**Calculated ionisation energy, band gap and electron affinity of films that contain oxygen**

We ran HSE12 calculations in VASP for 7 films that contain oxygen and report their ionisation energy, band gap and electron affinity in the following table. The relaxation of the structures was carried out with HSE06, before the calculations reported here.

```
crystal          crystal structure    film  ionisation energy (eV)  band gap (eV)  electron affinity (eV)
GaHO2(010)                    Pnma   5.9 Å                   8.833            5.3                    3.54
SnO2(101)                   rutile  10.7 Å                   8.650            2.7                    5.91
Li3AlGa2O6(010)                 Cm   9.2 Å                   7.372            4.1                    3.32
Mn2As2O7(110)                 C2/m  15.7 Å                   7.294            3.7                    3.56
HfO2(110)                   P2_1/c  10.8 Å                   7.146            5.7                    1.44
TaNO(110)                   P2_1/c   7.0 Å                   6.256            3.3                    2.99
SrO2(100)                     Cmcm   7.7 Å                   5.412            4.3                    1.08
```

The electron affinity and the ionisation energy broadly follow each other in this table: where one is larger, the other is mostly higher. Compare SnO2(101) and GaHO2(010): SnO2(101) has a larger electron affinity, 5.91 eV against 3.54 eV, and still its ionisation energy of 8.650 eV is lower than the 8.833 eV of GaHO2(010). The largest electron affinity belongs to SnO2(101), at 5.91 eV. The smallest belongs to SrO2(100), at 1.08 eV.